Here are calculated values for 15 crystals that contain sulfur, covering Young's modulus and elastic constant C44, obtained with PBEsol using the unnamed code.

```
crystal	structure	Young's modulus (GPa)	C44 (GPa)
ThSO	P4/nmm	181.62	70
Ge3SeS2	P-3m1	124.27	73
ZnBeS2	I-42d	121.77	63
LiCuS	P4_2/mmc	99.44	45
CdSn2Se2S	P3m1	65.82	31
BaS	rock salt	65.73	18
Sn2SeS3	R-3m	63.06	24
Mg2Zn2CdS5	I-4m2	61.51	32
Zn2CdHgS4	R3m	61.09	20
Sn4S5	I4/m	56.84	14
LiCdAgSiS4	I-4	51.00	22
Cd6SeS5	P-4m2	47.05	25
MgHg3S4	P3m1	43.75	13
BaNbS3	P6_3/mmc	42.30	4
BaHgS2	R-3m	9.61	1
```

There is a general tendency for the elastic constant C44 to be higher where the Young's modulus is higher, with some exceptions. The trend breaks for BaS relative to Cd6SeS5, where a higher Young's modulus (65.73 GPa rather than 47.05 GPa) comes with an elastic constant C44 that is lower, namely 18 GPa rather than 25 GPa. ThSO has the highest Young's modulus in the table at 181.62 GPa, while BaHgS2 has the lowest at 9.61 GPa.